We calculated the mean nearest-neighbour distance, density and formation energy of 11 crystals of two elements with PET-OMat-S. The runs were done in UPET. The table below collects the results.

```
crystal            mean nearest-neighbour distance (Å)  density (g/cm³)  formation energy (eV/atom)
Ta2Si (CdI2 type)                                2.568             12.2                      0.0057
LuAg2 (I4/mmm)                                   2.996             10.6                     -0.3497
NbW3 (Cu3Au type)                                2.891             15.7                      0.4752
Rh9Mo (P-6m2)                                    2.689             11.9                     -0.0190
TaFe2 (P6_3/mmc)                                 2.504             12.5                     -0.2089
CoCu3 (Pmm2)                                     2.493              8.9                      0.1336
CoNi (P4/mmm)                                    2.458              9.0                      0.0044
Ru5Mo (Cm)                                       2.661             11.8                     -0.0118
FePb (P6/mmm)                                    2.763             10.8                      0.3479
Co9Cu (Amm2)                                     2.473              9.0                      0.0415
InSb (rock salt)                                 3.074              6.8                      0.0358
```

At 0.4752 eV/atom, NbW3 shows the highest formation energy of the set. LuAg2 shows the lowest, with -0.3497 eV/atom. The table gives no clear link between the density and the formation energy. With densities of 10.6 g/cm³ and 10.8 g/cm³, LuAg2 and FePb are almost equal in density. Their formation energies, -0.3497 eV/atom and 0.3479 eV/atom, are well apart.